### Calculated formation energy, mean nearest-neighbour distance and band gap for crystals that contain lithium

Recorded below are the formation energy, mean nearest-neighbour distance and band gap of 15 crystals that contain lithium. Every value was calculated with LDA using SIESTA 5.4.2. The band gaps from LDA are usually lower than measured values. Calculations such as these leave open whether all of the crystals can be produced. Some exist only on paper.

```
crystal          structure  formation energy (eV/atom)  mean nearest-neighbour distance (Å)  band gap (eV)
Li3PO4                Pnma                     −2.6831                                 1.68          5.997
LiAlC2O6               R-3                     −2.2641                                 1.43          4.456
Li4Cd2SiGeO8            Pm                     −2.2572                                 1.81          2.665
LiMgN         half-Heusler                     −1.0333                                 2.14          2.465
K3LiNb4O12             R3m                     −3.0329                                 2.04          1.899
Li2TaNbO6           P4/mmm                     −2.8916                                 2.11          1.567
Li2ZnGeSe2S2          Fmm2                     −0.8489                                 2.32          1.163
Li2Be2SiS             P4mm                     −0.4534                                 2.35          0.515
LiScCo4Se8           F-43m                     −0.4939                                 2.38          0.425
Li4Cr3NiO8            R-3m                     −2.1916                                 1.98          0.000
LiAg2Sn            Heusler                     −0.2634                                 2.81          0.000
LiBi                  R-3m                     −0.3709                                 3.01          0.000
LiAgSnN2             P-4m2                      0.0145                                 2.16          0.000
LiCd2Ag3             P-3m1                     −0.1678                                 2.74          0.000
LiAu2Sn2Pb             R3m                     −0.1937                                 2.74          0.000
```

The highest formation energy belongs to LiAgSnN2 (0.0145 eV/atom) and the lowest to K3LiNb4O12 (−3.0329 eV/atom). On the whole, the band gap is smaller where the formation energy is higher. An exception is Li2Be2SiS: its formation energy is higher than that of Li4Cr3NiO8 (−0.4534 eV/atom against −2.1916 eV/atom), yet its band gap is larger (0.515 eV against 0.000 eV). A mean formation energy of −2.5534 eV/atom is found for the 6 crystals that contain oxygen, and of −0.4234 eV/atom for the rest.